**Computed lattice parameter a, formation energy and density for a set of crystals of space group P3m1 that contain tellurium**

Calculated values (rev-vdW-DF2, VASP 6.6.1) of the lattice parameter a, formation energy and density for 11 crystals of space group P3m1 that contain tellurium follow. The mean atomic mass is not a calculated result. It follows from the formula.

| crystal | a (Å) | formation energy (eV/atom) | mean atomic mass (u) | density (g/cm³) |
|---|---|---|---|---|
| Si2SbAsTe5 | 4.1489 | 0.04 | 98.98 | 5.92 |
| GaInGe2Te5 | 4.2009 | -0.15 | 107.53 | 6.32 |
| GaGeBi3Te7 | 4.3060 | -0.18 | 138.54 | 7.26 |
| Ge2Sn2TeSe4S3 | 3.6983 | -0.22 | 76.86 | 5.37 |
| GaIn3Te4 | 4.2927 | -0.28 | 115.57 | 5.53 |
| TaPt2Te3Se3 | 3.8106 | -0.37 | 132.31 | 9.09 |
| Ta2W2Te3Se5 | 3.4630 | -0.47 | 125.60 | 9.04 |
| Al4TeSe2S | 3.8009 | -0.67 | 53.19 | 3.42 |
| Mo4Te2SeS5 | 3.2727 | -0.75 | 73.19 | 6.13 |
| Ti2TeSeS2 | 3.4496 | -1.08 | 61.07 | 4.65 |
| Zr2TeS3 | 3.6194 | -1.34 | 67.70 | 4.66 |

Where the lattice parameter a is larger, the formation energy is mostly higher too. An exception: GaGeBi3Te7, with lattice parameter a 4.3060 Å, has a formation energy of -0.18 eV/atom, while Si2SbAsTe5, with lattice parameter a 4.1489 Å, has 0.04 eV/atom. So GaGeBi3Te7 has the larger lattice parameter a, but its formation energy is lower.

The list may include crystals that cannot be made. Such calculations do not decide this, and some entries exist only on paper.